Crystals that contain scandium: minimum direct gaps

Let's look at 13 crystals that contain scandium. We use the unnamed code with HSE06 to calculate their minimum direct gaps, and the table sums them up. We take the crystal structures as relaxed beforehand with PBEsol, and compute everything here on top of them. The mean atomic mass in the table doesn't come from the calculations. We get it straight from the formula.

```
crystal	structure	minimum direct gap (eV)	mean atomic mass (u)
ScAlIn4N6	P3m1	1.7	51.27
Sc3InN4	Cmmm	1.9	38.21
ScIn2Cu3O6	C2/m	2.4	46.77
NaScSe2	R-3m	3.0	56.47
Sc2InN3	P-3m1	3.4	41.13
Sc2AlGa2N5	I-4m2	3.5	32.64
ScAlN2	Pna2_1	3.9	24.99
ScAl2InN4	I-4	4.0	33.72
LuScAl2O6	I-42m	4.8	36.99
ScAlO3	Pnma	5.2	23.99
LaSc3O6	P3m1	5.2	36.98
Sc2O3	C2/m	5.5	27.58
ScGaO3	R3c	5.7	32.54
```

ScGaO3 has the largest minimum direct gap in the table, 5.7 eV, and ScAlIn4N6 has the smallest, 1.7 eV. When the mean atomic mass goes up, the minimum direct gap mostly goes down. Take LaSc3O6 and ScAlN2. The mean atomic mass of LaSc3O6 is higher, 36.98 u against 24.99 u, but its minimum direct gap, 5.2 eV, is larger than that of ScAlN2, 3.9 eV. Sc2AlGa2N5 and ScGaO3 have almost the same mean atomic mass, 32.64 u and 32.54 u, but their minimum direct gap differs clearly: 3.5 eV against 5.7 eV. Averaging the minimum direct gap over the 5 crystals that contain indium gives 2.7 eV. Over the remaining crystals it gives 4.6 eV.

Whether all of these crystals can be made is something these calculations do not show. A few exist only on paper.